For this report I calculated the work function and density of states near the Fermi level of 6 films that contain platinum, using RPBE in Quantum ESPRESSO, and the results are gathered in the table below. Before these calculations, the structures were relaxed using a different method, PBEsol.

```json
[
  {"crystal": "PtRuRe2Si2(100)", "crystal structure": "Pmn2_1", "film": "7.9 Å", "work function (eV)": 4.83, "DOS within 0.2 eV of the Fermi level (states/eV per atom)": 0.701},
  {"crystal": "PtSi(001)", "crystal structure": "Pnma", "film": "5.9 Å", "work function (eV)": 4.64, "DOS within 0.2 eV of the Fermi level (states/eV per atom)": 0.514},
  {"crystal": "Ga2Pt2Ge(0001)", "crystal structure": "–", "film": "10 Å, Ge at the surface", "work function (eV)": 4.33, "DOS within 0.2 eV of the Fermi level (states/eV per atom)": 0.482},
  {"crystal": "Ga3Pt2(0001)", "crystal structure": "–", "film": "10 Å, Ga at the surface", "work function (eV)": 4.05, "DOS within 0.2 eV of the Fermi level (states/eV per atom)": 0.186},
  {"crystal": "AlGa2Pt2(0001)", "crystal structure": "–", "film": "10 Å, Al at the surface", "work function (eV)": 4.03, "DOS within 0.2 eV of the Fermi level (states/eV per atom)": 0.191},
  {"crystal": "Ga2InPt2(0001)", "crystal structure": "–", "film": "10 Å, In at the surface", "work function (eV)": 3.49, "DOS within 0.2 eV of the Fermi level (states/eV per atom)": 0.336}
]
```

The data suggest that the density of states near the Fermi level tends to increase with the work function, even if not every crystal follows this. One exception concerns Ga3Pt2(0001) and Ga2InPt2(0001). The work function is larger for Ga3Pt2(0001) (4.05 eV) than for Ga2InPt2(0001) (3.49 eV), while the density of states near the Fermi level of Ga3Pt2(0001), at 0.186 states/eV per atom, is lower than that of Ga2InPt2(0001), at 0.336 states/eV per atom. The work function ranges from 3.49 eV for Ga2InPt2(0001) up to 4.83 eV for PtRuRe2Si2(100).